# Crystals that contain germanium and their densities of states near the Fermi level

I ran 7 crystals that contain germanium through SIESTA at the PW91 level. The table gives their densities of states near the Fermi level. The structures were relaxed first, with LDA. These calculations used them as they were. The mean atomic mass follows from the formula alone. The calculations don't give it.

```json
[
  {"crystal": "GaGeSbSe4", "structure": "I-4m2", "mean atomic mass (u)": 83, "DOS within 0.2 eV of the Fermi level (states/eV per atom)": 0.29},
  {"crystal": "CoGe2", "structure": "Cmmm", "mean atomic mass (u)": 68, "DOS within 0.2 eV of the Fermi level (states/eV per atom)": 0.66},
  {"crystal": "Zr2Ni2SiGe3", "structure": "Pm", "mean atomic mass (u)": 68, "DOS within 0.2 eV of the Fermi level (states/eV per atom)": 0.31},
  {"crystal": "Si2Ge3C", "structure": "Imm2", "mean atomic mass (u)": 48, "DOS within 0.2 eV of the Fermi level (states/eV per atom)": 0.05},
  {"crystal": "Ni3PdSiGe3", "structure": "Pm", "mean atomic mass (u)": 66, "DOS within 0.2 eV of the Fermi level (states/eV per atom)": 0.31},
  {"crystal": "Co2NiGe2", "structure": "P3m1", "mean atomic mass (u)": 64, "DOS within 0.2 eV of the Fermi level (states/eV per atom)": 0.83},
  {"crystal": "TiSiGe", "structure": "Fdd2", "mean atomic mass (u)": 50, "DOS within 0.2 eV of the Fermi level (states/eV per atom)": 0.35}
]
```

Mean atomic mass and density of states near the Fermi level don't seem related here. Neither one tells you much about the other. Of all these crystals, Co2NiGe2 has the highest density of states near the Fermi level and Si2Ge3C the lowest. The values are 0.83 states/eV per atom and 0.05 states/eV per atom. I split the table. The 4 crystals that contain silicon average 0.26 states/eV per atom in density of states near the Fermi level. The remaining ones average 0.59 states/eV per atom.